Table of crystals of space group P-43m that contain selenium with band gap and lattice parameter a

We calculate band gap and lattice parameter a for 10 crystals of space group P-43m that contain selenium with WC, running SIESTA 5.4.2, and list the results below. The column of mean atomic mass comes from the chemical formula alone.

| crystal | band gap (eV) | mean atomic mass (u) | a (Å) |
|---|---|---|---|
| Hg4SeS3 | 0.0 | 122.19 | 5.9943 |
| Cd4Se3S | 0.7 | 89.83 | 5.9972 |
| Hg4Se3S | 0.0 | 133.92 | 6.1328 |
| VCu3Se4 | 0.8 | 69.68 | 5.5144 |
| TaCu3Se4 | 1.6 | 85.93 | 5.6309 |
| CdHg3Se4 | 0.0 | 128.76 | 6.1547 |
| Zn3CdSe4 | 1.1 | 78.05 | 5.8017 |
| ZnCd3Se4 | 0.7 | 89.81 | 5.9953 |
| Mg3CdSe4 | 2.0 | 62.65 | 6.0186 |
| Cd3HgSe4 | 0.2 | 106.71 | 6.1167 |

The 4 crystals that contain mercury have a mean band gap of 0.1 eV. The others average 1.1 eV. The mean atomic mass and the band gap tend to move in opposite directions: a higher mean atomic mass usually comes with a smaller band gap. Compare TaCu3Se4 with VCu3Se4: the mean atomic mass of TaCu3Se4 is higher (85.93 u against 69.68 u), and still its band gap is larger, at 1.6 eV against 0.8 eV.